**Band gap, ionisation energy and electron affinity across sheets that contain sulfur**

The table lists band gap, ionisation energy and electron affinity for 6 sheets that contain sulfur. We compute every value with HSEsol, running VASP 6.6.1. We take the crystal structures as relaxed beforehand with r2SCAN+D3(BJ), and compute everything here on top of them.

```
crystal,form,band gap (eV),ionisation energy (eV),electron affinity (eV)
InSbS,2 layers,2.02,5.656,3.637
Bi2Te2S,single layer,1.39,5.925,4.531
Sb2S3,2 layers,0.92,6.045,5.122
WS2,single layer,2.31,6.140,3.832
Hf2TiSe3S3,2 layers,0.92,6.140,5.221
HfSnS4,2 layers,1.02,7.247,6.222
```

The ionisation energy runs from 5.656 eV for InSbS up to 7.247 eV for HfSnS4. When the electron affinity goes up, the ionisation energy mostly goes up with it. Sb2S3 breaks this: its electron affinity is 5.122 eV against 3.832 eV for WS2, so it has the larger electron affinity, yet its ionisation energy of 6.045 eV is lower than the 6.140 eV of WS2.